Using LDA in VASP 6.6.1, we calculated the lattice parameter b and volume per atom of 7 crystals of space group C222 that contain silver, and the results are listed below.

| crystal | b (Å) | volume per atom (Å³) |
|---|---|---|
| Mg3Cu3Ag2 | 8.0724 | 14.7 |
| Mg3Cu2Ag3 | 8.3967 | 15.3 |
| Li2AgAu5 | 8.1298 | 15.5 |
| Mg3CuAg4 | 8.4587 | 16.0 |
| Mg3Ag5 | 8.5271 | 16.6 |
| In2Ag5Au | 8.2938 | 17.2 |
| AgAuSn8 | 11.6681 | 24.3 |

- There is a general tendency for the volume per atom to be larger in crystals whose lattice parameter b is larger.
- Exceptions exist. For Mg3CuAg4, the lattice parameter b is 8.4587 Å and the volume per atom 16.0 Å³, for In2Ag5Au they are 8.2938 Å and 17.2 Å³, so the lattice parameter b of Mg3CuAg4 is larger while its volume per atom is smaller.
- For volume per atom, the extremes are AgAuSn8 (24.3 Å³), with the largest value, and Mg3Cu3Ag2 (14.7 Å³), with the smallest value.